Calculated values of mean nearest-neighbour distances for crystals of space group P4mm

The table below lists the mean nearest-neighbour distances of 11 crystals of space group P4mm, which I calculated with MACE-MPA-0 in MACE. Note on the mean atomic mass: it follows from the formula and does not depend on the calculations.

```
crystal     mean nearest-neighbour distance (Å)  mean atomic mass (u)
TaNbRu3W                                 2.7005                   127
BaPd2AsP                                 2.6637                    91
LiLaZn4Ge4                               2.6425                    70
TaVSi3Ge                                 2.6034                    65
PtRuSiGe                                 2.5481                    99
Zr2Ge2SO                                 2.5310                    63
Al5Ni3CuRu                               2.5274                    48
MnCo2Pd                                  2.5240                    70
Ta3NbS10                                 2.3331                    68
CaHfO3                                   2.1034                    53
ZrTiSn2O6                                2.0145                    47
```

The smallest mean nearest-neighbour distance in this set is that of ZrTiSn2O6 (2.0145 Å), and the largest is that of TaNbRu3W (2.7005 Å). There is a general tendency for the mean nearest-neighbour distance to be larger when the mean atomic mass is higher. The tendency does not hold for MnCo2Pd and TaVSi3Ge. The mean atomic mass of MnCo2Pd is higher (70 u, against 65 u for TaVSi3Ge). Its mean nearest-neighbour distance is smaller (2.5240 Å, against 2.6034 Å). I also find the tendency broken for PtRuSiGe and LiLaZn4Ge4. Here PtRuSiGe has a mean atomic mass of 99 u and LiLaZn4Ge4 one of 70 u, so the mean atomic mass of PtRuSiGe is higher, but the mean nearest-neighbour distance of PtRuSiGe is smaller, at 2.5481 Å against 2.6425 Å.